# Films that contain aluminium: electron affinity and band gap

Calculations with revTPSS in VASP 6.6.1 provide the electron affinity and band gap of the 8 films that contain aluminium gathered in the table below. It should be said that the structures were not relaxed in these calculations but had been relaxed beforehand with PBEsol.

\begin{tabular}{lrrrr}
\hline
crystal & crystal structure & film & electron affinity (eV) & band gap (eV) \\
\hline
InAlN2(110) & P4/mmm & 6.6 Å & 3.3 & 0.276 \\
AlIn2N3(010) & Imm2 & 5.1 Å & 4.3 & 0.312 \\
Al3SbAs2(010) & Imm2 & 12.4 Å & 4.4 & 0.537 \\
AlBP2(11-20) & R3m & 5.3 Å & 3.9 & 0.632 \\
Al2AsP(11-20) & R3m & 17.7 Å & 4.5 & 0.992 \\
AlInTeC(11-20) & R3m & 7.7 Å & 3.8 & 1.082 \\
AlGaInAs3(11-20) & P3m1 & 8.2 Å & 4.0 & 1.101 \\
AlN(10-10) & wurtzite & 10.8 Å & 2.9 & 2.803 \\
\hline
\end{tabular}

If one sets the band gap against the electron affinity, no consistent pattern emerges for these crystals. The band gaps range from 0.276 eV for InAlN2(110) up to 2.803 eV for AlN(10-10).